The table lists the calculated maximum gap near the Fermi level and maximum atomic spin moment of 8 point defects in crystals that contain selenium. All values were obtained with r2SCAN+rVV10 in the unnamed code.

\begin{tabular}{lrrrr}
\hline
crystal & crystal structure & defect & max. gap near the Fermi level (eV) & max. spin moment of an atom (μB) \\
\hline
MgSe & R3m & far pair of P dopants, cell of 24 atoms & 2.665 & 0.5 \\
GeSe2 & I-42d & Bi-doped, cell of 48 atoms & 0.737 & 0.3 \\
HfSe2 & CdI2 type & Re-doped, cell of 54 atoms & 0.618 & 2.0 \\
InSe & P6\_3/mmc & B-doped, cell of 32 atoms & 0.503 & 0.3 \\
Ge3SnSe3S & Pm & Ga-doped, cell of 32 atoms & 0.370 & 0.2 \\
GeSe & Pnma & 6.25\% Nb & 0.357 & 1.8 \\
GaTlSeS & P-6m2 & Fe-doped, cell of 32 atoms & 0.296 & 3.5 \\
WMo2Te4Se2 & P3m1 & P-doped, cell of 63 atoms & 0.275 & 0.2 \\
\hline
\end{tabular}

With 2.665 eV, MgSe (far pair of P dopants) has the largest maximum gap near the Fermi level of all crystals in the table, whereas the maximum gap near the Fermi level of P-doped WMo2Te4Se2 is smallest, at 0.275 eV. The maximum atomic spin moment does not follow the maximum gap near the Fermi level in any clear way for these crystals.